Comparison of point defects in crystals that contain boron by maximum atomic spin moment and density of states near the Fermi level

The table lists maximum atomic spin moment and density of states near the Fermi level for 6 point defects in crystals that contain boron, calculated with PBE in VASP 6.6.1. These calculations use structures relaxed earlier with PBEsol.

```json
[
  {"crystal": "MnB2", "crystal structure": "P6/mmm", "defect": "Cr-doped, cell of 24 atoms", "max. spin moment of an atom (μB)": 2.246, "DOS within 0.4 eV of the Fermi level (states/eV per atom)": 0.283},
  {"crystal": "Fe2NiB3", "crystal structure": "Cmcm", "defect": "12.5% Mn", "max. spin moment of an atom (μB)": 1.385, "DOS within 0.4 eV of the Fermi level (states/eV per atom)": 0.585},
  {"crystal": "FeCoB2", "crystal structure": "Pmn2_1", "defect": "12.5% Al", "max. spin moment of an atom (μB)": 1.082, "DOS within 0.4 eV of the Fermi level (states/eV per atom)": 0.554},
  {"crystal": "CrB2", "crystal structure": "P6/mmm", "defect": "B vacancy, cell of 23 atoms", "max. spin moment of an atom (μB)": 0.953, "DOS within 0.4 eV of the Fermi level (states/eV per atom)": 0.594},
  {"crystal": "CrFeB4", "crystal structure": "P-6m2", "defect": "B vacancy (site 1 of 2), cell of 23 atoms", "max. spin moment of an atom (μB)": 0.820, "DOS within 0.4 eV of the Fermi level (states/eV per atom)": 0.508},
  {"crystal": "FeNiB2", "crystal structure": "I-4m2", "defect": "25% Cu", "max. spin moment of an atom (μB)": 0.737, "DOS within 0.4 eV of the Fermi level (states/eV per atom)": 0.529}
]
```

No clear trend links maximum atomic spin moment to density of states near the Fermi level in this table.